Elastic constant C13, Poisson's ratio and elastic constant C33 of crystals of space group R3m that contain nitrogen from calculation

Using UPET, we computed the elastic constant C13, Poisson's ratio and elastic constant C33 of 9 crystals of space group R3m that contain nitrogen at the PET-OMAD-S level. The results are listed in the table.

| crystal | C13 (GPa) | Poisson's ratio | C33 (GPa) |
|---|---|---|---|
| YSc3InN5 | 90 | 0.227 | 362 |
| Si4GePbN8 | 102 | 0.238 | 486 |
| Zr2Hf2Ti3N7 | 183 | 0.256 | 385 |
| Y2Sc2GaN5 | 90 | 0.285 | 369 |
| Sc3GaInN5 | 99 | 0.286 | 370 |
| AlGaPN | 66 | 0.287 | 251 |
| MgSnN2 | 61 | 0.297 | 222 |
| Ga3In2N5 | 86 | 0.300 | 322 |
| Nb3CN | 178 | 0.352 | 346 |

With an elastic constant C13 of 183 GPa, Zr2Hf2Ti3N7 stands at the upper end of the range, while MgSnN2, at 61 GPa, marks the lower end. For the majority of entries, a crystal whose elastic constant C33 is higher than that of another also has a higher elastic constant C13. This trend is not without exceptions. Y2Sc2GaN5 has a higher elastic constant C33 than Nb3CN (369 GPa against 346 GPa), yet its elastic constant C13 is lower (90 GPa against 178 GPa).